# Calculated shear modulus, Debye temperature and density of crystals that contain phosphorus

For each of 8 crystals that contain phosphorus, the shear modulus, Debye temperature and density were calculated using SevenNet-l3i5 as implemented in SevenNet, and the results are collected in the following table.

| crystal | structure | shear modulus (GPa) | elastic Debye temperature (K) | density (g/cm³) |
|---|---|---|---|---|
| InP | NiAs type | 13.7 | 189.70 | 5.57 |
| In6Sb3AsP2 | Pmm2 | 18.9 | 200.86 | 5.17 |
| AlGa3PN3 | Pm | 56.6 | 480.39 | 4.82 |
| Ga5AsP4 | Imm2 | 37.2 | 352.91 | 4.26 |
| Sc2AsPO8 | I-4m2 | 68.5 | 617.11 | 3.92 |
| Zn2SiGeP4 | I-4 | 33.1 | 367.30 | 3.69 |
| Al7SbAs2P4 | Cm | 33.8 | 390.54 | 3.05 |
| AlB2P3 | Imm2 | 70.7 | 692.15 | 2.84 |

The Debye temperature and the density are inversely correlated in this set: a higher Debye temperature is mostly accompanied by a lower density. AlGa3PN3 and Zn2SiGeP4 provide a counterexample. The Debye temperature of AlGa3PN3 is higher (480.39 K against 367.30 K), but the density of AlGa3PN3 is higher (4.82 g/cm³ against 3.69 g/cm³). Another such case involves Sc2AsPO8 and Al7SbAs2P4. Here Sc2AsPO8 has the higher Debye temperature (617.11 K versus 390.54 K), whereas its density (3.92 g/cm³) is higher than that of Al7SbAs2P4 (3.05 g/cm³). The 3 crystals that contain aluminium have a mean density of 3.57 g/cm³, compared with 4.52 g/cm³ for the remainder.